## Calculated distance to the site's neighbours and substitution energy for copper-doped crystals that contain silver

The table lists distance to the site's neighbours and substitution energy for 11 copper-doped crystals that contain silver, calculated with MACE-MPA-0 in MACE 0.3.16.

<table>
<tr><th>crystal</th><th>crystal structure</th><th>defect</th><th>mean distance to neighbours (Å)</th><th>substitution energy (eV)</th></tr>
<tr><td>La2AgAuSb4</td><td>P-4m2</td><td>Cu-doped, cell of 32 atoms</td><td>3.163</td><td>0.2</td></tr>
<tr><td>KAgMo2C2</td><td>P-6m2</td><td>Cu-doped, cell of 24 atoms</td><td>3.028</td><td>0.3</td></tr>
<tr><td>ZrAg5</td><td>P4/mmm</td><td>Cu-doped, cell of 24 atoms</td><td>2.954</td><td>0.2</td></tr>
<tr><td>In2Ag</td><td>I4/mcm</td><td>Cu-doped, cell of 24 atoms</td><td>2.889</td><td>0.2</td></tr>
<tr><td>Al4Ag3</td><td>I4/mmm</td><td>Cu-doped, cell of 35 atoms</td><td>2.886</td><td>0.3</td></tr>
<tr><td>Ag3BrCl2</td><td>Immm</td><td>Cu-doped, cell of 30 atoms</td><td>2.876</td><td>0.2</td></tr>
<tr><td>Ag3Pt</td><td>Cu3Au type</td><td>Cu-doped, cell of 32 atoms</td><td>2.875</td><td>0.3</td></tr>
<tr><td>Ni2AgSn</td><td>Heusler</td><td>Cu-doped, cell of 32 atoms</td><td>2.699</td><td>0.2</td></tr>
<tr><td>AgInTe2</td><td>R3m</td><td>Cu-doped, cell of 28 atoms</td><td>2.598</td><td>0.0</td></tr>
<tr><td>AlAgS2</td><td>I-42d</td><td>Cu-doped, cell of 32 atoms</td><td>2.408</td><td>0.0</td></tr>
<tr><td>ZnAg2SiS4</td><td>Pc</td><td>Cu-doped, cell of 32 atoms</td><td>2.314</td><td>1.0</td></tr>
</table>

Across the table, substitution energy and distance to the site's neighbours vary without a clear relation. Of all entries, Cu-doped La2AgAuSb4 has the largest distance to the site's neighbours and Cu-doped ZnAg2SiS4 the smallest distance to the site's neighbours, at 3.163 Å and 2.314 Å.